# Comparison of volume per atom, elastic constant C33 and Poisson's ratio across crystals of space group P3m1

The values of volume per atom, elastic constant C33 and Poisson's ratio shown here for 9 crystals of space group P3m1 come from PET-OMat-S calculations carried out in UPET 0.3.1. No calculation is needed for the mean atomic mass, which is fixed by the chemical formula.

```
crystal,volume per atom (Å³),C33 (GPa),mean atomic mass (u),Poisson's ratio
Si3Ge2Sn,23.820,135,58.0,0.2223
HfWB,14.835,328,124.4,0.3193
MgZn2HgS4,22.547,111,60.5,0.3264
ZnHgTeS,28.193,89,106.4,0.3312
In2BSb2As,27.814,112,93.1,0.3045
FeNi2Ir3,12.873,437,125.0,0.3067
ZrWSi,18.340,240,101.0,0.3585
NbVCN,10.206,540,42.5,0.3045
MgZn2CdS4,22.370,113,49.5,0.3304
```

Broadly speaking, crystals whose elastic constant C33 is higher mostly have a smaller volume per atom. Comparing Si3Ge2Sn and MgZn2HgS4 shows an exception. The elastic constant C33 is higher for Si3Ge2Sn (135 GPa) than for MgZn2HgS4 (111 GPa). The volume per atom, however, is larger for Si3Ge2Sn (23.820 Å³) than for MgZn2HgS4 (22.547 Å³). The 3 crystals that contain sulfur have a mean elastic constant C33 of 104 GPa, compared with 299 GPa for the rest.

Calculations of this kind do not show whether all of these crystals can be made, and some of them exist only on paper.